### Calculated volume per atom and density of crystals of space group R-3m

Listed are 10 crystals of space group R-3m with their volume per atom and density, all computed at the PET-MAD-S 1.6+D3(BJ) level in UPET.

```
crystal    volume per atom (Å³)  density (g/cm³)
BaZnCl2F2                23.155            3.724
BaCdCl2F2                24.078            4.122
CdBr2                    28.733            5.244
Sc3AlN4                  10.373            4.360
Sb2TeSe2                 28.763            6.109
ZrNCl                    17.368            4.483
LiSbBr4                  26.438            4.693
KYF4                     15.660            3.605
BaHgCl2F2                25.392            4.870
BaCaF4                   16.428            4.269
```

Crystals with a higher density mostly have a larger volume per atom. The tendency fails for Sc3AlN4 compared with BaZnCl2F2: density 4.360 g/cm³ against 3.724 g/cm³, yet volume per atom 10.373 Å³ against 23.155 Å³, so its volume per atom is smaller despite its higher density. Likewise, the density of ZrNCl is higher than that of BaCdCl2F2 (4.483 g/cm³ against 4.122 g/cm³), while its volume per atom is smaller (17.368 Å³ against 24.078 Å³). The density of a crystal is its mean atomic mass over its volume per atom. For mass in u and volume in Å³, the factor 1.6605 converts the ratio to g/cm³. In the series BaZnCl2F2 3.724 g/cm³, BaCdCl2F2 4.122 g/cm³, BaHgCl2F2 4.870 g/cm³, one element moves down its group and the density rises at each step.